For 12 crystals of space group Pm that contain arsenic I computed the bulk modulus and mean nearest-neighbour distance with PET-OMat-S. The calculations were carried out in UPET, and the table summarizes the results.

```
crystal         bulk modulus (GPa)  mean nearest-neighbour distance (Å)
Li8Ga2Au4AsP                  61.7                                 2.63
Al3Ga4InSb6As2                47.7                                 2.61
Al3Ga4InSb4As4                50.8                                 2.57
Al2GaIn5As8                   53.4                                 2.56
LaYCo4Au4As4                  93.0                                 2.54
AlGa3Sb2As2                   52.5                                 2.54
AlInAsP                       63.4                                 2.47
AlCoAgAs                      99.2                                 2.44
Fe3NiSb3As5                   98.6                                 2.41
Fe3NiSbAs7                   121.4                                 2.37
Cu6AsPS8                      73.2                                 2.22
Al4Ga4AsN7                   149.8                                 1.95
```

The mean nearest-neighbour distance and the bulk modulus broadly run against each other in this table. A larger mean nearest-neighbour distance usually comes with a lower bulk modulus. An exception is AlCoAgAs: its mean nearest-neighbour distance of 2.44 Å is larger than that of Cu6AsPS8 (2.22 Å), but its bulk modulus is higher, 99.2 GPa compared with 73.2 GPa. At 2.63 Å, the mean nearest-neighbour distance of Li8Ga2Au4AsP is the largest in the table. The smallest mean nearest-neighbour distance, 1.95 Å, belongs to Al4Ga4AsN7.